Calculated change in volume per atom and gap between filled and empty levels for thallium-doped crystals

Listed are 7 thallium-doped crystals with their change in volume per atom and gap between filled and empty levels, as calculated in the unnamed plane-wave code with r2SCAN.

| crystal | crystal structure | defect | change in volume (%) | gap between filled and empty levels (eV) |
|---|---|---|---|---|
| SiSn6O8 | F-43m | Tl-doped, cell of 30 atoms | −1.17 | 0.00 |
| Cs2LiYCl6 | Fm-3m | Tl-doped, cell of 40 atoms | −0.82 | 5.45 |
| In4CuAg3Te8 | P-4 | Tl-doped, cell of 32 atoms | 0.47 | 0.28 |
| GaInCuAgSe4 | I-4 | Tl-doped, cell of 32 atoms | 0.62 | 0.12 |
| Cu2HgSnTe4 | I-42m | Tl-doped, cell of 40 atoms | 0.81 | 0.00 |
| Al4C3 | R-3m | Tl-doped, cell of 49 atoms | 1.92 | 1.84 |
| Zn3AlInO6 | R3m | Tl-doped, cell of 44 atoms | 2.52 | 0.00 |

No clear relation between gap between filled and empty levels and change in volume per atom was found in this table.